### A table of films that contain zinc with their electron affinity and band gap

The values in the table were not taken from experiment but calculated with r2SCAN in VASP: they gave the electron affinity and band gap of 7 films that contain zinc.

```
crystal         crystal structure    film  electron affinity (eV)  band gap (eV)
ZnF2(001)                  rutile   7.8 Å                   3.521          4.175
Mg5ZnO6(100)                 C2/m  19.0 Å                   1.341          3.821
Zn5Te4Se(010)                  Cm   8.5 Å                   3.228          2.311
ZnCd2Te3(100)                Imm2   6.7 Å                   3.505          1.982
ZnHgS2(10-10)              P6_3mc   3.4 Å                   3.938          1.700
Zn4TeSe2S(100)              I-42m  14.2 Å                   3.778          1.018
Zn2CdO3(110)               I4/mmm   4.5 Å                   4.238          0.879
```

The largest electron affinity in the table belonged to Zn2CdO3(110), at 4.238 eV, while Mg5ZnO6(100) had the smallest electron affinity, at 1.341 eV. The table showed a tendency for the electron affinity to be smaller in crystals whose band gap was larger. One exception was ZnF2(001). Its band gap of 4.175 eV was larger than the 2.311 eV of Zn5Te4Se(010), but its electron affinity of 3.521 eV was larger than the 3.228 eV of Zn5Te4Se(010).